Below are band gap and mean nearest-neighbour distance of 16 films that contain zinc. We calculated them with VASP at the r2SCAN level.

| crystal | crystal structure | film | band gap (eV) | mean nearest-neighbour distance (Å) |
|---|---|---|---|---|
| MgZn2(001) | C2/c | 9.6 Å | 0.000 | 2.73 |
| ScZn(110) | CsCl type | 14.0 Å | 0.000 | 2.87 |
| Mg4ZnO5(100) | C2/m | 12.9 Å | 0.582 | 1.99 |
| SrZn2N2(11-20) | P-3m1 | 7.1 Å | 0.633 | 2.14 |
| Zn2HgTe3(11-20) | P3m1 | 6.6 Å | 1.679 | 2.64 |
| ZnSe(10-10) | P6_3mc | 10.4 Å | 1.929 | 2.39 |
| Zn3TeSeS(100) | Imm2 | 6.1 Å | 1.966 | 2.39 |
| MgZnCd3Te5(11-20) | R3m | 9.0 Å | 2.110 | 2.73 |
| Zn2TeSe(11-20) | R3m | 6.2 Å | 2.116 | 2.45 |
| ZnTe(110) | zinc blende | 13.1 Å | 2.159 | 2.61 |
| MgZn2Te3(11-20) | P3m1 | 6.5 Å | 2.174 | 2.63 |
| Zn2CdSe3(11-20) | P3m1 | 6.1 Å | 2.184 | 2.44 |
| ZnCdTe2(11-20) | P3m1 | 6.6 Å | 2.309 | 2.65 |
| MgZnSeS(11-20) | R3m | 8.0 Å | 3.109 | 2.35 |
| ZnSi2SnO6(001) | C2/c | 7.7 Å | 3.249 | 1.69 |
| MgZnTe2(11-20) | P3m1 | 4.4 Å | 3.358 | 2.61 |

The mean nearest-neighbour distance does not follow the band gap in any obvious way.